Calculations with rev-vdW-DF2, carried out in VASP, provided the volume per atom and formation energy of the 19 crystals that contain selenium given in the table. The mean atomic mass is not a calculated quantity. It follows directly from the chemical formula.

```
crystal            mean atomic mass (u)  volume per atom (Å³)  formation energy (eV/atom)
PbBiSbSe4 (R3m)                  121.97                 28.52                     -0.3605
CdSnTeSe (Pmn2_1)                109.42                 29.90                     -0.3704
SnPbSeS (Amm2)                   109.24                 26.52                     -0.5276
PtMoSe4 (P-6m2)                  101.15                 20.93                     -0.2698
Sn4Te4SeS3 (P3m1)                 96.70                 27.41                     -0.2168
Pt2SnSe3S3 (P3m1)                 93.55                 21.05                     -0.3873
TiMoTe2Se2 (P3m1)                 92.83                 23.61                     -0.6244
ReMoSe3S (P3m1)                   91.86                 19.37                     -0.4666
WMoTeSeS2 (P3m1)                  91.75                 20.17                     -0.6643
W2Mo2TeSe3S4 (Pm)                 87.69                 19.80                     -0.7450
TiW2Se3S3 (P3m1)                  83.18                 19.34                     -0.7536
Hf2Sn2Se3S5 (Pm)                  82.63                 23.99                     -0.9600
VSe4 (C2/c)                       73.37                 22.71                     -0.4056
Mo4Se5S3 (Pm)                     72.90                 19.55                     -0.8131
PdSeS (P2_1/c)                    72.48                 20.44                     -0.3025
ZrSeS (P-3m1)                     67.42                 23.77                     -1.3610
ScMnSe3 (C2/m)                    67.36                 23.23                     -0.8150
Zr3Se2S4 (P3m1)                   62.21                 23.30                     -1.5960
Ti4Se5S3 (P3m1)                   56.88                 20.48                     -1.2757
```

Where the mean atomic mass is higher, the formation energy is mostly higher too. Counter to this tendency, the formation energy of TiMoTe2Se2 (-0.6244 eV/atom) is lower than that of PdSeS (-0.3025 eV/atom), even though the mean atomic mass of TiMoTe2Se2 is higher (92.83 u vs 72.48 u). With -0.2168 eV/atom, Sn4Te4SeS3 has the highest formation energy of all crystals in the table, whereas the formation energy of Zr3Se2S4 is lowest, at -1.5960 eV/atom.